# Volume per atom and maximum atomic spin moment of crystals that contain titanium

For 20 crystals that contain titanium, we calculated the volume per atom and maximum atomic spin moment with PBE, using VASP, and collect the results here. The mean atomic mass is not a calculated result but follows from the formula.

| crystal | volume per atom (Å³) | max. spin moment of an atom (μB) | mean atomic mass (u) |
|---|---|---|---|
| ZrTiMn2O6 (R3) | 11.70 | 4.4 | 34.5 |
| MgTi2MnO6 (R3) | 10.72 | 4.3 | 27.1 |
| LiTiFeO4 (Imm2) | 10.33 | 3.7 | 24.9 |
| Ba2TiMnO6 (P4/mmm) | 12.70 | 2.7 | 47.3 |
| TiCo3O6 (R3) | 9.44 | 2.4 | 32.1 |
| TiV2Au5 (Ibam) | 16.88 | 2.1 | 141.8 |
| TiNbFe4 (P3m1) | 12.91 | 1.7 | 60.7 |
| Zr5HfTi4Mn6 (Amm2) | 16.76 | 1.4 | 72.2 |
| TiSnPbC (P3m1) | 21.64 | 1.4 | 96.4 |
| Ti2NbVSe8 (Pmmm) | 22.76 | 1.2 | 72.6 |
| Ti2Co3Rh3 (P-4m2) | 12.92 | 0.7 | 72.7 |
| Hf3Ti2Ta3 (Pmmm) | 19.40 | 0.6 | 146.8 |
| TiCu (NiAs type) | 16.46 | 0.5 | 55.7 |
| Ti5Fe4Sb4 (R3m) | 16.74 | 0.5 | 73.1 |
| Ti2AlRuO6 (R3) | 10.16 | 0.5 | 32.0 |
| LuTiNi11 (Imm2) | 12.16 | 0.2 | 66.8 |
| Ti3Al4Fe4 (Immm) | 14.09 | 0.0 | 43.2 |
| Ti6Ga16Ni6Pt (Fm-3m) | 14.72 | 0.0 | 67.2 |
| Ti6V13Ga7 (R-3m) | 14.86 | 0.0 | 55.3 |
| TiVP (Pnma) | 13.60 | 0.0 | 43.3 |

- Of all entries, Ti2NbVSe8 has the largest volume per atom, at 22.76 Å³, and TiCo3O6 the smallest, at 9.44 Å³.
- Broadly, a larger volume per atom goes with a higher mean atomic mass in this set.
- Compare TiCu and Ti2Co3Rh3: TiCu has the larger volume per atom, 16.46 Å³ against 12.92 Å³, yet its mean atomic mass of 55.7 u is lower than the 72.7 u found for Ti2Co3Rh3.
- Averaged over the 6 entries that contain oxygen, the volume per atom is 10.84 Å³. For the rest it is 16.14 Å³.
- With almost equal volumes per atom, 16.88 Å³ for TiV2Au5 and 16.74 Å³ for Ti5Fe4Sb4, the two still differ clearly in mean atomic mass: 141.8 u against 73.1 u.

Volumes calculated with PBE tend to be slightly larger than measured ones, which makes the densities slightly too low.